The table below lists the longitudinal speed of sound and lattice parameter b of 11 crystals of space group Pmc2_1, calculated with SevenNet-0 in SevenNet. The mean atomic mass column is taken from the formula rather than from the calculations.

```
crystal     longitudinal speed of sound (km/s)  mean atomic mass (u)   b (Å)
VNiRu2Si2                                 5.63                 61.32  7.4242
CoNi3Si2                                  5.77                 48.53  7.0427
VCo2NiSi2                                 6.19                 47.28  6.8439
WSiC2                                     5.87                 58.99  6.2740
Ni3PtGe4                                  4.27                 82.71  5.9139
CoNiSiGe                                  5.51                 54.59  5.8120
ZrWSi2                                    5.37                 82.81  5.0488
HfWSi2                                    4.81                104.62  5.0169
Ga2FeCo                                   4.16                 63.56  5.0120
TiWSi2                                    5.69                 71.97  4.8877
Mg3CoSi2O8                                7.30                 22.57  4.8087
```

As a rule, though not in every case, the longitudinal speed of sound is lower where the mean atomic mass is higher. ZrWSi2 and Ga2FeCo go against this tendency. ZrWSi2 has the higher mean atomic mass (82.81 u against 63.56 u), yet its longitudinal speed of sound is higher (5.37 km/s against 4.16 km/s).

Another such case is TiWSi2. Its mean atomic mass is higher than that of CoNiSiGe (71.97 u and 54.59 u respectively), yet its longitudinal speed of sound is higher (5.69 km/s as opposed to 5.51 km/s). The longitudinal speed of sound decreases at each step along TiWSi2 5.69 km/s, ZrWSi2 5.37 km/s, HfWSi2 4.81 km/s, in which a single element is replaced by the next one down its group. Mg3CoSi2O8 tops the table for longitudinal speed of sound with 7.30 km/s, while Ga2FeCo comes last with 4.16 km/s.